Here we look at 7 films that contain oxygen. For each one, r2SCAN calculations in the unnamed plane-wave code gave the electron affinity, ionisation energy, minimum direct gap and surface energy shown in the table.

| crystal | crystal structure | film | electron affinity (eV) | ionisation energy (eV) | minimum direct gap (eV) | surface energy (J/m²) |
|---|---|---|---|---|---|---|
| ZrO2(010) | Pca2_1 | 15.3 Å | 3.4 | 7.32 | 3.957 | 1.928 |
| Al2O3(11-20) | R3m | 7.5 Å | 3.0 | 6.95 | 4.134 | 1.743 |
| In2WO6(001) | P4_2/mnm | 19.3 Å | 3.1 | 4.99 | 1.906 | 1.387 |
| ScHfTaO6(100) | P4_2nm | 7.2 Å | 4.1 | 7.94 | 3.967 | 1.381 |
| GaInO3(0001) | R-3 | 14.3 Å | 3.9 | 6.24 | 2.352 | 1.336 |
| ZrGeO4(010) | Cmmm | 6.8 Å | 5.4 | 7.80 | 2.418 | 1.007 |
| BaSrO2(11-20) | R-3m | 3.8 Å | 0.9 | 3.25 | 2.338 | 0.730 |

Crystals with a larger electron affinity mostly have a higher ionisation energy as well. An exception is In2WO6(001): its electron affinity is larger than that of Al2O3(11-20) (3.1 eV against 3.0 eV), yet its ionisation energy is lower (4.99 eV against 6.95 eV). Start with the extremes: the ionisation energy is highest for ScHfTaO6(100), at 7.94 eV, and lowest for BaSrO2(11-20), at 3.25 eV.